Calculated minimum direct gaps of crystals that contain platinum

For 11 crystals that contain platinum, the table lists minimum direct gaps as calculated at the HSE06@PBE level in GPAW. I took the structures from an earlier relaxation at the rev-vdW-DF2 level. Unlike the other columns, the mean atomic mass is fixed by the formula.

\begin{tabular}{lrrr}
\hline
crystal & structure & mean atomic mass (u) & minimum direct gap (eV) \\
\hline
HfPtSe3S & Pm & 107.1 & 1.3 \\
ZrPtSe3S & Pm & 92.5 & 1.2 \\
PtSnSe2S2 & P2/m & 89.3 & 1.0 \\
PdPtSe2S2 & Pc & 87.3 & 1.5 \\
PtS2 & CdI2 type & 86.4 & 1.3 \\
HfPtS4 & P2/m & 83.6 & 1.8 \\
PtSO & P3m1 & 81.0 & 2.2 \\
PtSn2Se2S4 & P-3m1 & 79.9 & 1.8 \\
ZnPtO2 & P4/nmm & 73.1 & 2.1 \\
ZrPtS4 & P-3m1 & 69.1 & 2.0 \\
CdPtCl6 & R-3m & 65.0 & 3.1 \\
\hline
\end{tabular}

CdPtCl6 has the largest minimum direct gap in the table, at 3.1 eV, and PtSnSe2S2 the smallest, at 1.0 eV. I see a general tendency for the mean atomic mass to decrease as the minimum direct gap increases. HfPtSe3S goes against this. Its minimum direct gap is larger than that of PtSnSe2S2 (1.3 eV against 1.0 eV), yet its mean atomic mass is higher (107.1 u against 89.3 u).